### Crystals of three elements, minimum optical phonon frequency and Poisson's ratio

Calculated minimum optical phonon frequency and Poisson's ratio for 9 crystals of three elements (PBEsol, the unnamed code).

| crystal | structure | min. optical phonon at Γ (cm⁻¹) | Poisson's ratio |
|---|---|---|---|
| WSiGe | P3_212 | 129 | 0.24 |
| TaNbC2 | P4/nmm | 126 | 0.23 |
| AlPO4 | I-4 | 117 | 0.10 |
| ZrSi2N3 | P-3m1 | 115 | 0.23 |
| Ag6TeO6 | R-3 | 51 | 0.39 |
| AuSnSb | P2_13 | 45 | 0.37 |
| Gd2BiN | P4/nmm | 44 | 0.30 |
| Zn4TeSe3 | P3m1 | 36 | 0.31 |
| AgBF4 | Cmcm | 15 | 0.40 |

WSiGe has the highest minimum optical phonon frequency, at 129 cm⁻¹. AgBF4 has the lowest, at 15 cm⁻¹. There is a general tendency here for a higher minimum optical phonon frequency to go with a lower Poisson's ratio. The trend fails for WSiGe and AlPO4. Although the minimum optical phonon frequency of WSiGe is higher (129 cm⁻¹, against 117 cm⁻¹), its Poisson's ratio is higher, at 0.24 against 0.10. A further case: minimum optical phonon frequency is 51 cm⁻¹ for Ag6TeO6 and 44 cm⁻¹ for Gd2BiN, so Ag6TeO6 has the higher minimum optical phonon frequency. Even so, the Poisson's ratio of Ag6TeO6 (0.39) is higher than that of Gd2BiN (0.30). Matching minimum optical phonon frequency does not mean matching Poisson's ratio here. AlPO4 (117 cm⁻¹) has a Poisson's ratio of 0.10, ZrSi2N3 (115 cm⁻¹) one of 0.23.